**Crystals with the zinc-blende structure: density and volume per atom**

I calculated the density and volume per atom of 10 crystals with the zinc-blende structure with PBEsol, using VASP, and put the results in the table below. The average atomic mass is fixed by the formula, so it doesn't depend on the calculations.

| crystal | mean atomic mass (u) | density (g/cm³) | volume per atom (Å³) |
|---|---|---|---|
| BaS | 84.7 | 3.3 | 42.44 |
| KCl | 37.3 | 1.5 | 42.21 |
| SnSe | 98.8 | 4.5 | 36.87 |
| CsN | 73.5 | 3.9 | 31.67 |
| GaF | 44.4 | 3.5 | 21.22 |
| TiP | 39.4 | 3.2 | 20.69 |
| ZnCu | 64.5 | 5.3 | 20.08 |
| MnSi | 41.5 | 3.7 | 18.87 |
| WC | 97.9 | 12.8 | 12.70 |
| CrN | 33.0 | 5.4 | 10.12 |

- BaS has the largest volume per atom in the table at 42.44 Å³, and CrN has the smallest volume per atom at 10.12 Å³.
- Crystals with a higher density mostly have a smaller volume per atom, though not in every case.
- It doesn't hold for every pair. For SnSe I get a density of 4.5 g/cm³ and a volume per atom of 36.87 Å³, for TiP a density of 3.2 g/cm³ and a volume per atom of 20.69 Å³, so SnSe has the higher density but its volume per atom is larger.
- Although SnSe has the larger volume per atom, it is the denser of the two because its atoms are heavier on average: 98.8 u against 39.4 u for TiP.